**Results for crystals that contain hafnium: density and volume per atom**

For 15 crystals that contain hafnium, the density and volume per atom were calculated with PET-MAD-S 1.6+D3(BJ) using UPET, and the results are given below. The mean atomic mass listed in the table follows from the formula of each crystal rather than from the computed results.

| crystal | structure | mean atomic mass (u) | density (g/cm³) | volume per atom (Å³) |
|---|---|---|---|---|
| ZrHfCl8 | P-1 | 55 | 3.4 | 27.300 |
| HfCl4 | P2/c | 64 | 3.9 | 27.208 |
| HfTiBr5Cl3 | P1 | 73 | 4.2 | 29.220 |
| HfTiBr8 | P2 | 87 | 4.7 | 30.864 |
| ZrHfS4 | P-3m1 | 66 | 4.9 | 22.532 |
| ZrHf3S8 | P2/m | 74 | 5.4 | 22.443 |
| HfSeS | P2/m | 97 | 6.7 | 23.904 |
| HfSi2SnO8 | Immm | 40 | 6.7 | 9.926 |
| Zr3HfO8 | P-4m2 | 48 | 7.2 | 11.148 |
| ZrHf2TiO8 | I-4 | 52 | 8.0 | 10.854 |
| HfSO | P2_13 | 76 | 8.3 | 15.076 |
| Hf3SiO8 | P2/m | 58 | 8.5 | 11.259 |
| Hf8O13 | R-3 | 78 | 9.2 | 13.990 |
| ZrHfNi2Sn2 | R3m | 104 | 9.3 | 18.531 |
| ZrHf3O8 | P-4m2 | 63 | 9.4 | 11.065 |

The density and the volume per atom largely run in opposite directions: the larger the volume per atom, the lower the density in most cases. An exception to this tendency is ZrHfNi2Sn2: its volume per atom is larger than that of HfSi2SnO8 (18.531 Å³ against 9.926 Å³), yet its density is higher (9.3 g/cm³ against 6.7 g/cm³). For ZrHfNi2Sn2, the volume per atom is larger than for HfSi2SnO8, yet the density is higher. This follows from the heavier atoms of ZrHfNi2Sn2, with a mean atomic mass of 104 u compared with 40 u. The 3 crystals that contain chlorine have a mean density of 3.8 g/cm³, the remaining ones a mean of 7.4 g/cm³. Of all entries, ZrHf3O8 has the highest density, at 9.4 g/cm³, and ZrHfCl8 the lowest, at 3.4 g/cm³.